Calculated with r2SCAN+rVV10 in VASP 6.6.1: band gap, formation energy, density and mean nearest-neighbour distance of 10 crystals that contain bismuth.

| crystal | band gap (eV) | formation energy (eV/atom) | density (g/cm³) | mean nearest-neighbour distance (Å) |
|---|---|---|---|---|
| Zn3Bi2S2Cl8 (C2/m) | 3.001 | -1.10 | 4.5 | 2.5388 |
| Hg3Bi2S2Cl8 (C2/m) | 3.374 | -0.93 | 5.7 | 2.5905 |
| ScGeBi3S7 (P3m1) | 1.159 | -0.77 | 5.6 | 2.6807 |
| Bi3SbSe4S2 (Cm) | 0.512 | -0.41 | 6.8 | 2.8043 |
| CsBi2 (cubic Laves) | 0.000 | -0.38 | 8.0 | 3.6332 |
| Bi4AsTe2Se2Br (Cm) | 0.401 | -0.32 | 7.3 | 2.8788 |
| GeBi4Te7 (P-3m1) | 0.775 | -0.22 | 7.4 | 3.0617 |
| NaBi2 (cubic Laves) | 0.000 | -0.13 | 7.2 | 3.4924 |
| GeBi2Te4 (I-4m2) | 0.000 | -0.06 | 7.2 | 3.0259 |
| In2BiSb (P4mm) | 0.000 | -0.03 | 7.8 | 3.0206 |

The density ranges from 4.5 g/cm³ for Zn3Bi2S2Cl8 to 8.0 g/cm³ for CsBi2. The table shows a tendency: a larger mean nearest-neighbour distance goes mostly with a higher density. The tendency does not always hold. For NaBi2, the mean nearest-neighbour distance is larger than for In2BiSb (3.4924 Å against 3.0206 Å), and still its density is lower (7.2 g/cm³ against 7.8 g/cm³).